**Minimum direct gap and effective electron mass calculated for crystals that contain magnesium**

Using GPAW with PBE, we calculated the minimum direct gap and effective electron mass of 8 crystals that contain magnesium. The table summarizes the values.

\begin{tabular}{lrrr}
\hline
crystal & structure & minimum direct gap (eV) & electron mass (mₑ) \\
\hline
Mg2SnO4 & Imma & 2.58 & 0.31 \\
MgZnSe2 & R3m & 1.56 & 0.13 \\
MgZnTe2O8 & P2 & 1.09 & 0.25 \\
Mg5Zn2O7 & C2/m & 2.80 & 0.30 \\
Mg2TaAlO6 & P4/mmm & 2.56 & 0.33 \\
Mg2ZnTe2S & P3m1 & 0.58 & 0.16 \\
Mg4Te3Se & P3m1 & 1.98 & 0.20 \\
Mg3ZnHg2Te6 & P3m1 & 0.53 & 0.07 \\
\hline
\end{tabular}

The effective electron mass and the minimum direct gap mostly move in the same direction. A crystal with a larger effective electron mass usually also has a larger minimum direct gap. Comparing Mg2TaAlO6 with Mg5Zn2O7 shows an exception. The effective electron mass of Mg2TaAlO6 is larger (0.33 mₑ against 0.30 mₑ), while its minimum direct gap is smaller (2.56 eV against 2.80 eV). At the upper end of the minimum direct gap values is Mg5Zn2O7, with 2.80 eV. At the lower end is Mg3ZnHg2Te6, with 0.53 eV.